Crystals of space group I-4m2, calculated bulk modulus and lattice thermal conductivity at 300 K

The bulk modulus and lattice thermal conductivity at 300 K of 9 crystals of space group I-4m2 were calculated with PET-OMAD-S in UPET and are listed below.

```
crystal      bulk modulus (GPa)  lattice thermal conductivity at 300 K (W/(m K))
KLiZnTe2                  22.54                                                1
Mg2Zn2CdTe5               40.07                                                6
Mg2Zn2CdSe5               53.31                                                6
Mg2CdS3                   57.45                                                9
Mg2Zn2CdS5                64.17                                               10
Al2InAs3                  62.58                                               17
Al2GaAs2P                 70.97                                               26
AlGa4P5                   79.13                                               42
TiSi2C3                  192.71                                              114
```

- The bulk modulus tends to be higher where the lattice thermal conductivity at 300 K is higher.
- An exception: the lattice thermal conductivity at 300 K of Al2InAs3 is higher than that of Mg2Zn2CdS5 (17 W/(m K) against 10 W/(m K)), but its bulk modulus is lower (62.58 GPa against 64.17 GPa).
- Range of the lattice thermal conductivity at 300 K: from 1 W/(m K) for KLiZnTe2 to 114 W/(m K) for TiSi2C3.

It remains open from these calculations whether all of these crystals can be made. Some of them are known only on paper.